Using MACE and MACE-MPA-0, I worked out the maximum zone-centre phonon frequency without LO shift and minimum optical phonon frequency of 17 crystals of space group Pmm2 that contain oxygen. The results are gathered in the table. Unlike the other values, the mean atomic mass comes straight from the chemical formula.

| crystal | max. phonon at Γ, no LO shift (cm⁻¹) | min. optical phonon at Γ (cm⁻¹) | mean atomic mass (u) |
|---|---|---|---|
| K2CaTiO4 | 573.31 | -436.5 | 28.77 |
| Mg2TiSnO6 | 860.06 | -121.8 | 31.12 |
| Ti4TeO7 | 635.65 | 32.3 | 35.92 |
| Na2CdGeO4 | 551.36 | -327.8 | 36.88 |
| ScCuSO | 411.74 | 103.0 | 39.14 |
| Zr3GeO8 | 773.14 | 80.9 | 39.52 |
| KScSn2O6 | 696.36 | -75.5 | 41.75 |
| Zr4SeO7 | 608.90 | -133.6 | 46.32 |
| Ca2HfSnO6 | 770.39 | -154.2 | 47.34 |
| Ba2Ti2SO5 | 719.64 | -316.6 | 48.24 |
| SrZr2SnO6 | 700.57 | 54.6 | 48.48 |
| GdScO3 | 565.78 | -110.2 | 50.04 |
| CsAlSO | 502.54 | 37.3 | 51.99 |
| Ba2SrZr3O9 | 765.46 | 51.4 | 52.00 |
| Ba2Ge2SO5 | 710.38 | -232.7 | 53.20 |
| BaZr2SnO6 | 668.52 | 24.9 | 53.45 |
| Ba2NbBiO6 | 705.40 | -190.1 | 67.25 |

If I sort the table by minimum optical phonon frequency, ScCuSO comes out on top at 103.0 cm⁻¹ and K2CaTiO4 at the bottom at -436.5 cm⁻¹. In this table I find no clear connection between the mean atomic mass and the minimum optical phonon frequency. Nearly equal mean atomic masses need not mean similar minimum optical phonon frequencies. Ba2Ge2SO5 has 53.20 u and -232.7 cm⁻¹, BaZr2SnO6 has 53.45 u and 24.9 cm⁻¹. The negative numbers among these phonon frequencies stand for imaginary ones. Their presence means this form of the structure is not stable.